# Carbon vacancies compared by maximum shift of a host atom, outward shift of the neighbours and density of states near the Fermi level

The table lists the maximum shift of a host atom, outward shift of the neighbours and density of states near the Fermi level of 16 carbon vacancies. All values were calculated with PBEsol in GPAW.

```
crystal   crystal structure                                               defect  max. shift of a host atom (Å)  mean outward shift of neighbours (Å)  DOS within 0.4 eV of the Fermi level (states/eV per atom)
Ti2C                  Fd-3m                          C vacancy, cell of 23 atoms                            0.0                                 0.015                                                      0.726
Nb2AsC             P6_3/mmc                          C vacancy, cell of 31 atoms                            0.0                                 0.027                                                      0.357
Nb4BP2C               P-3m1                          C vacancy, cell of 31 atoms                            0.0                                 0.044                                                      0.340
Ta3NbC4              I4/mmm  C vacancy (next to 1 Nb and 5 Ta), cell of 31 atoms                            0.0                                 0.040                                                      0.325
WSiC2                  P3m1            C vacancy (next to 4 W), cell of 31 atoms                            0.3                                -0.277                                                      0.299
HfTa4C5                C2/m           C vacancy (next to 6 Ta), cell of 29 atoms                            0.1                                 0.084                                                      0.296
Ga13C2                 R-3m                          C vacancy, cell of 29 atoms                            0.3                                -0.259                                                      0.283
HfTaC2               P4/mmm  C vacancy (next to 4 Hf and 2 Ta), cell of 31 atoms                            0.1                                 0.074                                                      0.262
YCI                       –                   C vacancy, sheet, cell of 23 atoms                            0.6                                -0.635                                                      0.239
Hf5NbC6               P-3m1            C vacancy (site 1 of 3), cell of 47 atoms                            0.1                                 0.066                                                      0.232
Ge7C                   P3m1                          C vacancy, cell of 31 atoms                            1.4                                -0.174                                                      0.199
Si3GeC2                Pmm2            C vacancy (site 2 of 3), cell of 23 atoms                            0.3                                -0.161                                                      0.196
SiGe2C                   Cm            C vacancy (site 1 of 2), cell of 31 atoms                            0.3                                -0.140                                                      0.192
Si3Ge2C                Imm2                          C vacancy, cell of 29 atoms                            0.6                                -0.110                                                      0.165
Si2Ge5C5                 Pm            C vacancy (site 5 of 5), cell of 23 atoms                            0.4                                 0.356                                                      0.152
Si2GeC                   P1            C vacancy (site 2 of 3), cell of 35 atoms                            0.4                                -0.073                                                      0.149
```

Sorting by density of states near the Fermi level roughly sorts by maximum shift of a host atom in the opposite direction. The match is not exact. The C vacancy in YCI has a higher density of states near the Fermi level than the C vacancy in SiGe2C, at 0.239 states/eV per atom against 0.192 states/eV per atom. Yet its maximum shift of a host atom is larger, at 0.6 Å against 0.3 Å. The density of states near the Fermi level hardly separates the C vacancy in Ge7C (0.199 states/eV per atom) from the C vacancy in Si3GeC2 (0.196 states/eV per atom). The maximum shift of a host atom does, with 1.4 Å against 0.3 Å. The 6 crystals that contain germanium have a mean density of states near the Fermi level of 0.175 states/eV per atom. The others have a mean of 0.336 states/eV per atom.